## Films with (11-20) faces: band gap and electron affinity

The table below lists the band gap and electron affinity of 7 films with (11-20) faces, all calculated with PBEsol in GPAW.

```json
[
  {"crystal": "SiGe2C(11-20)", "crystal structure": "P3m1", "film": "8.8 Å", "band gap (eV)": 0.00, "electron affinity (eV)": 4.474},
  {"crystal": "In3Sb2As(11-20)", "crystal structure": "P3m1", "film": "6.8 Å", "band gap (eV)": 0.22, "electron affinity (eV)": 4.513},
  {"crystal": "GeSnPb3C3(11-20)", "crystal structure": "P3m1", "film": "3.9 Å", "band gap (eV)": 0.70, "electron affinity (eV)": 4.075},
  {"crystal": "InAlSb2(11-20)", "crystal structure": "R3m", "film": "9.0 Å", "band gap (eV)": 0.74, "electron affinity (eV)": 4.041},
  {"crystal": "Al2SbAs(11-20)", "crystal structure": "P3m1", "film": "4.2 Å", "band gap (eV)": 1.66, "electron affinity (eV)": 3.834},
  {"crystal": "MgZn2Te3(11-20)", "crystal structure": "P3m1", "film": "8.7 Å", "band gap (eV)": 2.01, "electron affinity (eV)": 3.415},
  {"crystal": "LiAgCl2(11-20)", "crystal structure": "R3m", "film": "6.0 Å", "band gap (eV)": 2.85, "electron affinity (eV)": 3.566}
]
```

As a rule, crystals with a larger electron affinity have a smaller band gap, though there are exceptions. Compare In3Sb2As(11-20) with SiGe2C(11-20). Although In3Sb2As(11-20) has the larger electron affinity of the two (4.513 eV and 4.474 eV), its band gap of 0.22 eV is larger than the 0.00 eV of SiGe2C(11-20). Of the crystals in the table, In3Sb2As(11-20) has the largest electron affinity, at 4.513 eV, and MgZn2Te3(11-20) has the smallest, at 3.415 eV.